Calculated Fermi velocity, mean nearest-neighbour distance and maximum atomic spin moment of crystals of space group F-43m

The table below lists the Fermi velocity, mean nearest-neighbour distance and maximum atomic spin moment of 8 crystals of space group F-43m, as calculated with PBE in SIESTA.

<table>
<tr><th>crystal</th><th>mean Fermi velocity (×10⁵ m/s)</th><th>mean nearest-neighbour distance (Å)</th><th>max. spin moment of an atom (μB)</th></tr>
<tr><td>Mn2NiSi</td><td>1.31</td><td>2.46</td><td>2.8</td></tr>
<tr><td>MnCoNiSi</td><td>2.98</td><td>2.46</td><td>3.2</td></tr>
<tr><td>ZnFeCoSi</td><td>2.05</td><td>2.51</td><td>2.6</td></tr>
<tr><td>MnCoNiGe</td><td>2.91</td><td>2.51</td><td>3.3</td></tr>
<tr><td>MnCoRuSi</td><td>1.71</td><td>2.51</td><td>2.9</td></tr>
<tr><td>MnCoNiSn</td><td>3.25</td><td>2.63</td><td>3.5</td></tr>
<tr><td>TaMnAlRu</td><td>2.10</td><td>2.64</td><td>1.0</td></tr>
<tr><td>MnCoNiPb</td><td>3.23</td><td>2.68</td><td>3.6</td></tr>
</table>

The maximum atomic spin moment ranges from 1.0 μB for TaMnAlRu to 3.6 μB for MnCoNiPb. Where the Fermi velocity is higher, the maximum atomic spin moment is usually larger too. The comparison of TaMnAlRu with Mn2NiSi runs against this tendency. Although the Fermi velocity of TaMnAlRu is higher, at 2.10 ×10⁵ m/s compared with 1.31 ×10⁵ m/s, its maximum atomic spin moment of 1.0 μB is smaller than the 2.8 μB of Mn2NiSi. In the series MnCoNiSi 3.2 μB, MnCoNiGe 3.3 μB, MnCoNiSn 3.5 μB, MnCoNiPb 3.6 μB, only one element changes, moving down a single group of the periodic table, and the maximum atomic spin moment rises at each step. Taking separately the 5 crystals that contain nickel, one obtains a mean maximum atomic spin moment of 3.3 μB. The other crystals give a mean of 2.2 μB.